Calculated effective electron mass and lattice parameter a of crystals with the cubic perovskite structure

Calculations with LAK in VASP provided the effective electron mass and lattice parameter a of 11 crystals with the cubic perovskite structure, which are listed in the table below.

| crystal | electron mass (mₑ) | a (Å) |
|---|---|---|
| SrTiO3 | 0.65 | 3.94 |
| CaTiO3 | 0.63 | 3.88 |
| BaZrO3 | 0.54 | 4.24 |
| SrZrO3 | 0.53 | 4.18 |
| CsSrH3 | 0.47 | 4.87 |
| RbMgF3 | 0.47 | 4.05 |
| CsCaBr3 | 0.35 | 5.70 |
| KPbCl3 | 0.31 | 5.70 |
| TiGeO3 | 0.31 | 3.90 |
| SrHfS3 | 0.29 | 4.98 |
| CsSnBr3 | 0.17 | 5.88 |

Among these crystals, SrTiO3 has the largest effective electron mass, at 0.65 mₑ, and CsSnBr3 the smallest, at 0.17 mₑ. For most pairs of crystals, the one with the larger lattice parameter a has the smaller effective electron mass. BaZrO3 and TiGeO3 run against this tendency. BaZrO3 has the larger lattice parameter a of the two (4.24 Å and 3.90 Å), while its effective electron mass is larger (0.54 mₑ and 0.31 mₑ). The effective electron mass of CaTiO3 is 0.63 mₑ and that of TiGeO3 is 0.31 mₑ, a clear difference, even though their lattice parameter a is nearly equal at 3.88 Å and 3.90 Å. Splitting the table by whether the crystals contain oxygen gives a mean effective electron mass of 0.53 mₑ for those 5 and 0.34 mₑ for the rest.